## Maximum atomic spin moment and maximum gap near the Fermi level of point defects in crystals that contain oxygen

The maximum atomic spin moment and maximum gap near the Fermi level of 8 point defects in crystals that contain oxygen are shown below. They were computed with SIESTA at the PBEsol+D3 level. The crystal structures had been relaxed with r2SCAN before these calculations.

| crystal | crystal structure | defect | max. spin moment of an atom (μB) | max. gap near the Fermi level (eV) |
|---|---|---|---|---|
| SbAsO4 | – | Cl-doped, sheet, cell of 24 atoms | 0.32 | 1.6 |
| Li2O | Pnma | 12.5% P | 0.53 | 1.9 |
| BPO4 | I-4 | B-on-P antisite, cell of 30 atoms | 0.43 | 6.6 |
| MgSiP2O8 | Amm2 | P vacancy (site 1 of 2), cell of 23 atoms | 0.92 | 2.9 |
| Mg2SiO4 | spinel | Mg vacancy, cell of 27 atoms | 0.27 | 4.5 |
| Li2SiO3 | Cmc2_1 | Li vacancy, cell of 47 atoms | 0.20 | 5.1 |
| MgZn2O3 | Cm | Mg vacancy (site 1 of 2), cell of 35 atoms | 0.32 | 1.6 |
| LaGaO3 | R-3c | La vacancy, cell of 29 atoms | 0.62 | 2.9 |

The maximum gap near the Fermi level does not follow the maximum atomic spin moment in any clear way here.